## Computed Fermi velocity, volume per atom and density of states near the Fermi level for crystals of space group R-3m

Here are the Fermi velocity, volume per atom and density of states near the Fermi level I calculated for 9 crystals of space group R-3m, using PBE as implemented in VASP.

```
crystal	mean Fermi velocity (×10⁵ m/s)	volume per atom (Å³)	DOS within 0.2 eV of the Fermi level (states/eV per atom)
TiAlC2	4.614	10.022	0.46
TaWB2	5.075	11.624	0.35
Co3Pd	2.847	12.175	1.17
HfTiB2	5.086	12.875	0.54
Ni3Sn	1.856	14.311	1.37
TiAl2Rh	2.909	15.578	0.99
ZrVSi2	2.905	16.777	0.84
Ag	13.329	17.834	0.28
AlInBi2	8.136	29.270	0.62
```

The density of states near the Fermi level and the Fermi velocity broadly run against each other here, so that a higher density of states near the Fermi level usually comes with a lower Fermi velocity. Not every pair fits, though. AlInBi2 has a density of states near the Fermi level of 0.62 states/eV per atom and TiAlC2 one of 0.46 states/eV per atom, so AlInBi2 is the one with the higher density of states near the Fermi level, and still its Fermi velocity of 8.136 ×10⁵ m/s is higher than the 4.614 ×10⁵ m/s of TiAlC2. No crystal in the table has a density of states near the Fermi level above that of Ni3Sn, which is 1.37 states/eV per atom, or below that of Ag, which is 0.28 states/eV per atom.